Here are the calculated elastic constant C12, shear modulus and elastic constant C33 for 8 crystals that contain scandium, obtained with SevenNet-0 in SevenNet.

| crystal | structure | C12 (GPa) | shear modulus (GPa) | C33 (GPa) |
|---|---|---|---|---|
| ScTe | NiAs type | 47.82 | 23.81 | 109.93 |
| SrScCu10 | P6/mmm | 78.82 | 34.70 | 179.02 |
| Sc2TeO2 | I4/mmm | 81.62 | 30.47 | 90.71 |
| ScNiGe | P-62m | 98.10 | 37.75 | 173.69 |
| Sc2AlGaN4 | P4/mmm | 127.50 | 139.11 | 382.23 |
| La2ScTiO6 | P4/mmm | 133.16 | 52.64 | 247.44 |
| Sc2Al3In2N7 | R3m | 148.93 | 81.94 | 392.37 |
| Sc2GaN3 | P-3m1 | 157.48 | 88.75 | 355.56 |

Sc2Al3In2N7 has the highest elastic constant C33 in the table (392.37 GPa). The lowest elastic constant C33 belongs to Sc2TeO2 (90.71 GPa). In most cases, the crystal with the higher shear modulus also has the higher elastic constant C33. An exception is Sc2TeO2: its shear modulus is higher than that of ScTe (30.47 GPa against 23.81 GPa), yet its elastic constant C33 is lower (90.71 GPa against 109.93 GPa). Of the crystals, 3 contain nitrogen. Their mean elastic constant C33 is 376.72 GPa, that of the others 160.16 GPa.